## Crystals that contain oxygen: calculated formation energy, volume per atom and maximum atomic spin moment

The table below lists the formation energy, volume per atom and maximum atomic spin moment of 6 crystals that contain oxygen. All values were calculated with PBE+U in VASP.

```json
[
  {"crystal": "BaCr2Al2O7 (Cmcm)", "formation energy (eV/atom)": -2.59, "volume per atom (Å³)": 13.1, "max. spin moment of an atom (μB)": 2.96},
  {"crystal": "V2Fe2Sb2O9 (P2_1/c)", "formation energy (eV/atom)": -1.96, "volume per atom (Å³)": 14.0, "max. spin moment of an atom (μB)": 4.29},
  {"crystal": "Ba4MnAuO6 (Cmcm)", "formation energy (eV/atom)": -2.39, "volume per atom (Å³)": 18.9, "max. spin moment of an atom (μB)": 4.18},
  {"crystal": "SrTa2Ni2O9 (Cmc2_1)", "formation energy (eV/atom)": -2.46, "volume per atom (Å³)": 13.1, "max. spin moment of an atom (μB)": 1.54},
  {"crystal": "Na3Mn2BiO6 (Fddd)", "formation energy (eV/atom)": -1.84, "volume per atom (Å³)": 12.6, "max. spin moment of an atom (μB)": 4.60},
  {"crystal": "NaFeBO3 (C2/c)", "formation energy (eV/atom)": -2.21, "volume per atom (Å³)": 10.9, "max. spin moment of an atom (μB)": 3.75}
]
```

The formation energy was highest for Na3Mn2BiO6, at -1.84 eV/atom, and lowest for BaCr2Al2O7, at -2.59 eV/atom. A tendency was apparent for the formation energy to be higher in crystals whose maximum atomic spin moment was larger. A comparison of BaCr2Al2O7 and SrTa2Ni2O9 gave a contrary result: BaCr2Al2O7 had a larger maximum atomic spin moment (2.96 μB, against 1.54 μB for SrTa2Ni2O9), but its formation energy was lower (-2.59 eV/atom, against -2.46 eV/atom).